### Crystals that contain rubidium: computed density, band gap and volume per atom

For 9 crystals that contain rubidium, density, band gap and volume per atom were calculated with WC in Quantum ESPRESSO. The table sums up what came out. The mean atomic mass in the table is not a calculated result. It follows directly from the formula.

```
crystal,structure,density (g/cm³),band gap (eV),volume per atom (Å³),mean atomic mass (u)
RbBr,rock salt,3.4,4.285,40.5,83
Rb2S,antifluorite,3.0,2.074,37.9,68
Rb2LaAgCl6,Fm-3m,3.3,3.342,31.5,63
Rb2O,antifluorite,4.1,1.531,25.0,62
Cs2RbAgF6,Fm-3m,4.6,0.000,20.5,57
RbAlO2,Fd-3m,3.7,3.355,16.3,36
RbLaHf2O6,P4/mmm,8.1,3.383,13.8,68
Rb2TaNbO6,Fm-3m,6.9,1.725,13.0,54
RbLaTi2O6,P4/mmm,5.8,1.821,12.0,42
```

- Of all the crystals listed, RbBr has the largest volume per atom (40.5 Å³) and RbLaTi2O6 the smallest (12.0 Å³).
- Sorting by density mostly sorts by volume per atom in reverse: crystals with a higher density generally show a smaller volume per atom.
- The trend breaks for RbLaHf2O6 and RbLaTi2O6. With 8.1 g/cm³ against 5.8 g/cm³, the density of RbLaHf2O6 is higher, while its volume per atom of 13.8 Å³ is larger than the 12.0 Å³ of RbLaTi2O6.
- Why is RbLaHf2O6 denser than RbLaTi2O6 despite its larger volume per atom? Its atoms weigh more on average, 68 u compared with 42 u, and that outweighs the extra volume.
- For volume per atom, the mean is 16.0 Å³ across the 5 crystals that contain oxygen and 32.6 Å³ across the others.